This table gives the defect formation energy and maximum shift of a host atom for 6 hydrogen interstitials. The values come from calculations with r2SCAN+D4, done in the unnamed code.

```
crystal    crystal structure                            defect  defect formation energy (eV)  max. shift of a host atom (Å)
CaTl               CsCl type  H interstitial, cell of 33 atoms                          0.26                          0.290
Al                  P6_3/mmc  H interstitial, cell of 49 atoms                          0.78                          0.148
Cu2AgAsS4              I-42m  H interstitial, cell of 41 atoms                          0.92                          0.827
Ag2O                   Pn-3m  H interstitial, cell of 25 atoms                         -0.13                          0.919
Al4PN3                 P-43m  H interstitial, cell of 65 atoms                          0.09                          0.850
Al2S3                   R-3c  H interstitial, cell of 41 atoms                          2.47                          0.173
```

The maximum shift of a host atom ranges from 0.148 Å for the H interstitial in Al to 0.919 Å for the H interstitial in Ag2O. The table shows an inverse link. A higher defect formation energy mostly comes with a smaller maximum shift of a host atom. The tendency fails for the H interstitial in Cu2AgAsS4 and the H interstitial in CaTl. Of the two, the H interstitial in Cu2AgAsS4 has the higher defect formation energy, with 0.92 eV against 0.26 eV. But the maximum shift of a host atom of the H interstitial in Cu2AgAsS4 is larger: 0.827 Å against 0.290 Å.